# Crystals of space group I-42m compared by Poisson's ratio and lattice parameter c

Below are Poisson's ratio and lattice parameter c of 6 crystals of space group I-42m. None of the values is measured. They were computed in GPAW 26.7.0 with LDA.

<table>
<tr><th>crystal</th><th>Poisson's ratio</th><th>c (Å)</th></tr>
<tr><td>Li2ZnSnS4</td><td>0.3268</td><td>11.29</td></tr>
<tr><td>In4AsP3</td><td>0.2938</td><td>11.74</td></tr>
<tr><td>In4SbP3</td><td>0.2937</td><td>11.91</td></tr>
<tr><td>Na4MgZn3As4</td><td>0.2630</td><td>13.91</td></tr>
<tr><td>Na4Mg3ZnAs4</td><td>0.2541</td><td>13.99</td></tr>
<tr><td>InB3P4</td><td>0.2069</td><td>9.55</td></tr>
</table>

At the top of the Poisson's ratio range is Li2ZnSnS4, with 0.3268. At the bottom is InB3P4, with 0.2069. There is no clear pattern between the Poisson's ratio and the lattice parameter c in this data.